Calculated mean nearest-neighbour distance and surface energy for films that contain palladium

The table lists the mean nearest-neighbour distance and surface energy of 14 films that contain palladium, calculated with EAM in LAMMPS 22 Jul 2025.

| crystal | crystal structure | film | mean nearest-neighbour distance (Å) | surface energy (J/m²) |
|---|---|---|---|---|
| Pd2Pt(0001) | P-3m1 | 6.7 Å | 2.74 | 1.23 |
| MgPd2Pt5(100) | I4/mmm | 9.7 Å | 2.69 | 1.76 |
| AgAu2Pd(11-20) | P-6m2 | 4.3 Å | 2.67 | 1.30 |
| Pd2Pt3(10-11) | R-3m | 9.5 Å | 2.66 | 2.20 |
| PdPt(110) | I4_1/amd | 8.4 Å | 2.66 | 2.20 |
| PdPt4(100) | C2/m | 4.0 Å | 2.63 | 2.41 |
| NiAg2Pd(110) | Pmmm | 4.6 Å | 2.59 | 1.15 |
| CoNi2Pd2(110) | I4mm | 7.4 Å | 2.53 | 1.71 |
| FeNi4Pd2(100) | C2/m | 8.5 Å | 2.50 | 1.84 |
| CoNiPd(110) | I4mm | 5.5 Å | 2.50 | 1.76 |
| CoNi3Pd2(010) | Amm2 | 5.6 Å | 2.50 | 1.71 |
| NiPd(001) | C2/m | 4.3 Å | 2.48 | 1.79 |
| Cu3Pd2(10-11) | R-3m | 4.7 Å | 2.47 | 1.70 |
| Fe2CoPd(110) | P4/mmm | 3.8 Å | 2.46 | 1.76 |

The surface energy says little about the mean nearest-neighbour distance in this set of crystals.